The table below lists the surface energy and band gap of 15 films that contain sodium, all calculated with PBEsol in GPAW 26.7.0.

| crystal | crystal structure | film | surface energy (J/m²) | band gap (eV) |
|---|---|---|---|---|
| NaSi2(001) | P4_132 | 4.8 Å | 0.67 | 0.00 |
| NaCd(010) | Pmmn | 7.8 Å | 0.33 | 0.00 |
| NaZnSb(100) | P4/nmm | 6.6 Å | 0.46 | 0.00 |
| NaCo2AgO4(010) | C2/m | 4.3 Å | 1.41 | 0.00 |
| Na2Au(101) | I4/mcm | 4.4 Å | 0.40 | 0.00 |
| NaPb(110) | P4/mmm | 4.8 Å | 0.33 | 0.00 |
| Na4IrO4(001) | I4/m | 9.4 Å | 0.50 | 0.00 |
| NaSbTeSe(11-20) | R3m | 4.2 Å | 0.23 | 1.56 |
| NaBeAs(11-20) | P6_3/mmc | 3.8 Å | 0.84 | 1.63 |
| NaNO2(110) | Imm2 | 5.9 Å | 0.11 | 2.73 |
| NaH(001) | rock salt | 7.2 Å | 0.23 | 3.17 |
| Cs2NaBr3(11-20) | P-3m1 | 4.7 Å | 0.13 | 4.14 |
| Na5Br2Cl3(100) | C2/m | 9.1 Å | 0.22 | 4.39 |
| K3Na2Cl5(010) | Immm | 12.1 Å | 0.12 | 4.97 |
| NaBH4(001) | P4_2/nmc | 8.7 Å | 0.15 | 5.80 |

Crystals with a larger band gap tend to have a lower surface energy, though not in every case. The trend does not hold for NaBeAs(11-20) and NaCd(010). NaBeAs(11-20) has a larger band gap than NaCd(010) (1.63 eV and 0.00 eV). Its surface energy of 0.84 J/m² is still higher than the 0.33 J/m² of NaCd(010). At the upper end of the surface energy range is NaCo2AgO4(010), with 1.41 J/m². At the lower end is NaNO2(110), with 0.11 J/m².